Listed here are 15 films with (11-20) faces with their ionisation energy, minimum direct gap and electron affinity, all calculated with PBE+D3(BJ) using CP2K. Each structure had first been relaxed with PBEsol.

```
crystal          crystal structure   film  ionisation energy (eV)  minimum direct gap (eV)  electron affinity (eV)
GaCuO2(11-20)             P6_3/mmc  4.5 Å                    4.66                     0.57                     4.1
AlBiO3(11-20)                  R-3  7.6 Å                    5.99                     2.55                     3.5
MgZnO2(11-20)                  R3m  6.5 Å                    5.66                     2.15                     3.6
Al4InP5(11-20)                 R3m  7.8 Å                    5.83                     1.59                     4.4
Al3AsP2(11-20)                P3m1  5.9 Å                    5.42                     0.40                     5.1
Hg2TeSe(11-20)                P3m1  8.9 Å                    5.13                     0.96                     4.2
GaIn2As3(11-20)               P3m1  4.2 Å                    5.01                     1.78                     3.4
Al3P2N(11-20)                 P3m1  3.6 Å                    5.88                     1.80                     4.1
In2AsN(11-20)                 P3m1  5.8 Å                    4.92                     0.63                     4.6
MgZn2O3(11-20)                P3m1  4.8 Å                    5.71                     1.98                     3.7
Si2GeC(11-20)                 P3m1  3.4 Å                    4.93                     0.61                     4.4
CuCl(11-20)               wurtzite  3.7 Å                    4.86                     1.69                     3.2
Hg2SeS(11-20)                 P3m1  4.3 Å                    5.46                     1.52                     3.9
GaAlN2(11-20)                 P3m1  7.9 Å                    5.74                     2.22                     3.5
MgGeN2(11-20)                 P3m1  8.0 Å                    4.98                     0.82                     4.2
```

Crystals with a larger minimum direct gap tend to have a higher ionisation energy as well. One departure from the tendency involves CuCl(11-20) and Al3AsP2(11-20). Although CuCl(11-20) has the larger minimum direct gap of the two, at 1.69 eV against 0.40 eV, its ionisation energy of 4.86 eV is lower than the 5.42 eV of Al3AsP2(11-20). The values of ionisation energy span the interval between GaCuO2(11-20), with 4.66 eV, and AlBiO3(11-20), with 5.99 eV.